Results for crystals that contain tellurium, density and elastic constant C33

For 7 crystals that contain tellurium I computed the density and elastic constant C33 with PET-MAD-S 1.6 in UPET, and the results are collected in the table below.

| crystal | density (g/cm³) | C33 (GPa) |
|---|---|---|
| Hg4Te3Se (I-42m) | 7.7 | 47.6 |
| MgTiCu2Te4 (I-4) | 5.1 | 57.0 |
| ScInTe2 (R-3m) | 5.7 | 57.7 |
| CdPb3Te2Se2 (R3m) | 7.8 | 59.5 |
| Cd2HgTe2Se (P3m1) | 6.3 | 66.8 |
| Cd3HgTe2SeS (P3m1) | 6.0 | 73.9 |
| BeCdTeSe (P3m1) | 5.3 | 119.0 |

Looking at the elastic constant C33, the extremes are BeCdTeSe at 119.0 GPa and Hg4Te3Se at 47.6 GPa. Comparing the elastic constant C33 with the density row by row, no consistent pattern shows up. The 4 crystals that contain cadmium have a mean elastic constant C33 of 79.8 GPa, against 54.1 GPa for the rest.

Calculations like these do not tell us whether all of these crystals can actually be made, and some of them exist only on paper.